For 9 point defects in crystals that contain antimony, the change in volume per atom and distance to the site's neighbours were calculated with PET-MAD-S 1.6 in UPET and are given below.

| crystal | crystal structure | defect | change in volume (%) | mean distance to neighbours (Å) |
|---|---|---|---|---|
| Al3Ga2SbAs4 | R3m | Zn-doped, cell of 40 atoms | -0.206 | 2.456 |
| Al3GaSb4 | R3m | Si-doped, cell of 32 atoms | -1.545 | 2.467 |
| AlGa2InSb4 | P3m1 | As-doped, cell of 32 atoms | -1.531 | 2.547 |
| Ga2SbAs | Pmm2 | 8.33% Sn | 0.919 | 2.591 |
| In2SbAs | P4mm | Te-doped, cell of 32 atoms | 1.243 | 2.663 |
| Ga2SbP | P3m1 | Te-doped, cell of 36 atoms | 0.480 | 2.691 |
| GaIn2Sb2As | Pmn2_1 | Se-doped, cell of 24 atoms | 1.111 | 2.746 |
| PtSb2 | Pa-3 | Ga-doped, cell of 24 atoms | 1.419 | 2.794 |
| AlGa3In2Sb6 | Cm | Te-doped, cell of 24 atoms | 0.966 | 2.843 |

Of all entries, the change in volume per atom is largest for Ga-doped PtSb2, at 1.419 %, and smallest for Si-doped Al3GaSb4, at -1.545 %. Across the table, distance to the site's neighbours and change in volume per atom largely rise together. Compare Te-doped AlGa3In2Sb6 and Te-doped In2SbAs: distance to the site's neighbours 2.843 Å and 2.663 Å, change in volume per atom 0.966 % and 1.243 %. Despite the larger distance to the site's neighbours, Te-doped AlGa3In2Sb6 has the smaller change in volume per atom. A similar distance to the site's neighbours does not imply a similar change in volume per atom: Zn-doped Al3Ga2SbAs4 has 2.456 Å and -0.206 %, Si-doped Al3GaSb4 has 2.467 Å and -1.545 %.